## Comparing band gap and effective hole mass across crystals that contain germanium

We calculated the band gap and effective hole mass of 8 crystals that contain germanium with AM05. The calculations were run in VASP. The results are in the table. The relaxation of the structures was done beforehand, with PBEsol.

| crystal | band gap (eV) | hole mass (mₑ) |
|---|---|---|
| Mg3SiGe2P3N3 (P31m) | 1.470 | 0.36 |
| Cs2Ge2BrCl5 (Cmmm) | 0.500 | 0.06 |
| SiGe2SnO8 (P-1) | 1.871 | 1.31 |
| Si4Ge3SnC8 (R3m) | 1.209 | 0.45 |
| Si4GeC5 (I-4) | 1.366 | 0.47 |
| Si4GeSn3C8 (R3m) | 0.872 | 0.45 |
| Si5GeN8 (Pm) | 3.981 | 1.08 |
| Si5GeN8 (Cc) | 4.160 | 1.42 |

The effective hole mass and the band gap tend to rise together. A crystal with a larger effective hole mass usually has a larger band gap too. Si4Ge3SnC8 and Mg3SiGe2P3N3 go against this trend. The effective hole mass of Si4Ge3SnC8 is larger (0.45 mₑ against 0.36 mₑ). But its band gap is smaller (1.209 eV against 1.470 eV). With AM05, the calculated band gap is usually smaller than the measured one.